The table lists the band gaps of 8 crystals of space group Imm2, calculated with r2SCAN in GPAW 26.7.0. Geometries come from a prior relaxation with PBE. The mean atomic mass is computed from the formula and is not an output of the calculations.

<table>
<tr><th>crystal</th><th>mean atomic mass (u)</th><th>band gap (eV)</th></tr>
<tr><td>TaNbAsP</td><td>94.94</td><td>0.0</td></tr>
<tr><td>AlGa2As2P</td><td>57.87</td><td>1.6</td></tr>
<tr><td>TaWMo2Si4Ge4</td><td>79.96</td><td>0.0</td></tr>
<tr><td>Ga2BAs3</td><td>62.50</td><td>0.7</td></tr>
<tr><td>Al7As6P</td><td>47.81</td><td>1.8</td></tr>
<tr><td>TaNbSb2</td><td>129.34</td><td>0.0</td></tr>
<tr><td>YAlGaN3</td><td>37.94</td><td>1.8</td></tr>
<tr><td>LaYAl2O6</td><td>37.78</td><td>4.7</td></tr>
</table>

Despite a similar mean atomic mass of 37.94 u for YAlGaN3 and 37.78 u for LaYAl2O6, the two differ in band gap: 1.8 eV against 4.7 eV. There is an inverse tendency: where the mean atomic mass is higher, the band gap is usually smaller. Splitting the table, the 4 crystals that contain aluminium give a mean band gap of 2.5 eV and the others a mean of 0.2 eV.